Formation energy and effective electron mass of crystals of space group Cm

This entry collects formation energy and effective electron mass of 12 crystals of space group Cm. We calculated everything with PBEsol, using VASP. Mean atomic mass comes straight from the formula, not from the calculations. Keep in mind that these calculations say nothing about whether every crystal here can actually be made. Some exist only on paper.

| crystal | formation energy (eV/atom) | mean atomic mass (u) | electron mass (mₑ) |
|---|---|---|---|
| VGaC2 | 0.414 | 36 | 1.5 |
| Al5In3Sb4As2P2 | -0.188 | 74 | 0.1 |
| Zn2Cd2SnTe5 | -0.271 | 111 | 0.5 |
| Al3Ga3Sb2P4 | -0.332 | 55 | 0.4 |
| Mg6BiAs3 | -0.490 | 58 | 0.1 |
| YScIn4N6 | -0.576 | 56 | 0.3 |
| Mg3Cd3Te5Se | -0.636 | 94 | 0.1 |
| Zn4Be2TeSe3S2 | -0.655 | 59 | 0.2 |
| LaAs3O8 | -1.647 | 41 | 1.3 |
| Mg2GeSnO4 | -1.790 | 38 | 1.8 |
| In4Si2GeSnO14 | -1.985 | 42 | 0.3 |
| BaSr3Sn2O8 | -2.495 | 55 | 0.4 |

Effective electron mass and mean atomic mass tend to move in opposite directions here: where the effective electron mass is larger, the mean atomic mass is mostly lower. Zn2Cd2SnTe5 and Mg6BiAs3 don't fit this. The effective electron mass of Zn2Cd2SnTe5 is larger (0.5 mₑ vs. 0.1 mₑ), but its mean atomic mass of 111 u is higher than the 58 u of Mg6BiAs3. The 4 crystals that contain oxygen have a mean effective electron mass of 1.0 mₑ. For the others the mean is 0.4 mₑ.